The following table gives calculated values of longitudinal speed of sound, transverse speed of sound and mean nearest-neighbour distance for 10 crystals of space group Pm-3m. All calculations used PBE and were run in VASP.

```
crystal	longitudinal speed of sound (km/s)	transverse speed of sound (km/s)	mean nearest-neighbour distance (Å)
Sc3AlSi	6.70	3.961	2.69
Ta4SiC3	6.03	3.487	2.33
Ca3GeP	5.22	3.034	2.92
KNa3Cl4	4.37	2.497	2.95
MgZn3Se4	4.48	2.458	2.70
Zn4Se3S	4.53	2.424	2.65
K8SeS3	3.99	2.219	3.25
Ba3PbSe4	3.45	1.948	3.28
Cd3PbSe4	3.56	1.916	2.93
Na4I3Cl	3.00	1.688	3.19
```

The longitudinal speed of sound ranges from 3.00 km/s for Na4I3Cl to 6.70 km/s for Sc3AlSi. Crystals with a higher longitudinal speed of sound tend to have a higher transverse speed of sound as well. An exception: Zn4Se3S has a higher longitudinal speed of sound than KNa3Cl4 (4.53 km/s and 4.37 km/s), but the transverse speed of sound of Zn4Se3S, 2.424 km/s, is lower than that of KNa3Cl4, 2.497 km/s. The mean longitudinal speed of sound is 4.00 km/s over the 5 crystals that contain selenium and 5.06 km/s over the rest.